## Crystals that contain oxygen: band gaps

For 13 crystals that contain oxygen, the table reports the band gaps. These are calculated values: VASP was used with PBE+rVV10L throughout. The crystal structures had been relaxed with PBE before these calculations were made. Unlike the other columns, the mean atomic mass was not calculated but taken from the formula of each crystal.

| crystal | structure | band gap (eV) | mean atomic mass (u) |
|---|---|---|---|
| SrCaPt6O8 | Pm-3 | 0.000 | 89.1 |
| VIrO3 | R3c | 0.278 | 58.2 |
| BaSrIn2O5 | Cc | 0.955 | 59.4 |
| Ba2SrZrTi2O9 | Cmmm | 2.062 | 46.2 |
| Ba2SrTi2SnO9 | Cmmm | 2.298 | 48.0 |
| Ba2ZrTiO6 | Pmm2 | 2.324 | 51.0 |
| Na2NbSbO6 | R-3 | 2.439 | 35.7 |
| CaTi2O5 | Pmmn | 2.986 | 27.0 |
| ScGa3O6 | R3 | 3.034 | 35.0 |
| BaCaZr2O6 | Cmmm | 3.127 | 45.6 |
| Sr2NbGaO6 | Fm-3m | 3.268 | 43.4 |
| NaLaZrHfO6 | I-4 | 3.787 | 52.8 |
| Si3GeO8 | Fmm2 | 4.310 | 23.7 |

There is a tendency, with some exceptions, for the band gap to be smaller in crystals where the mean atomic mass is higher. Not every pair follows the trend. NaLaZrHfO6, whose mean atomic mass is higher than that of Na2NbSbO6 (52.8 u versus 35.7 u), has a band gap of 3.787 eV, which is larger than the 2.439 eV found for Na2NbSbO6.